### Lattice parameter c and formation energy of crystals of space group I422, a worked exercise

The lattice parameter c and formation energy of 8 crystals of space group I422 appear in the table that follows. They come from calculations with LDA, carried out in VASP 6.6.1.

```
crystal,c (Å),formation energy (eV/atom)
CoAuPb4,5.617,0.1298
Al4CuAg,4.993,-0.0823
GaIn3Te4,6.956,-0.1989
Al4CoCu,4.777,-0.3346
ZnAl4Pt,4.967,-0.4003
Al4CuRh,4.951,-0.4607
Al4CuPt,4.909,-0.4772
CsKH2F4,7.117,-2.4907
```

At one end of the range of lattice parameters c stands CsKH2F4, with 7.117 Å. At the other end is Al4CoCu, with 4.777 Å. The lattice parameter c does not follow the formation energy in any obvious way here. Splitting the table, the mean lattice parameter c is 4.919 Å for the 5 crystals that contain aluminium and 6.563 Å for the remaining ones.